**Crystals with the spinel structure that contain oxygen: lattice parameter a and elastic constant C11**

This screening covers 11 crystals with the spinel structure that contain oxygen. For each crystal, the lattice parameter a and elastic constant C11 were computed at the r2SCAN level using the unnamed code.

<table>
<tr><th>crystal</th><th>a (Å)</th><th>C11 (GPa)</th></tr>
<tr><td>Ga2CdO4</td><td>8.61</td><td>223</td></tr>
<tr><td>Cd2SnO4</td><td>9.19</td><td>191</td></tr>
<tr><td>Zn2SnO4</td><td>8.64</td><td>212</td></tr>
<tr><td>ZnGa2O4</td><td>8.33</td><td>271</td></tr>
<tr><td>MgIn2O4</td><td>8.94</td><td>214</td></tr>
<tr><td>ZnAl2O4</td><td>8.08</td><td>306</td></tr>
<tr><td>MgRh2O4</td><td>8.55</td><td>247</td></tr>
<tr><td>Mg2SnO4</td><td>8.57</td><td>214</td></tr>
<tr><td>Sc2ZnO4</td><td>8.73</td><td>247</td></tr>
<tr><td>In2CdO4</td><td>9.20</td><td>188</td></tr>
<tr><td>ZnIn2O4</td><td>8.93</td><td>224</td></tr>
</table>

In this table, the elastic constant C11 mostly falls as the lattice parameter a rises. A few crystals may depart from this. Compare Sc2ZnO4 with Mg2SnO4. The lattice parameter a is 8.73 Å for Sc2ZnO4 and 8.57 Å for Mg2SnO4. The elastic constant C11, however, is 247 GPa for Sc2ZnO4 and 214 GPa for Mg2SnO4, so that of Sc2ZnO4 is higher. ZnIn2O4 and Zn2SnO4 form another exception. The lattice parameter a of ZnIn2O4 (8.93 Å) is larger than that of Zn2SnO4 (8.64 Å). The elastic constant C11 of ZnIn2O4 (224 GPa) is, however, higher than that of Zn2SnO4 (212 GPa). Averaged over the 3 crystals that contain indium, the lattice parameter a is 9.02 Å. Averaged over the rest, it is 8.59 Å.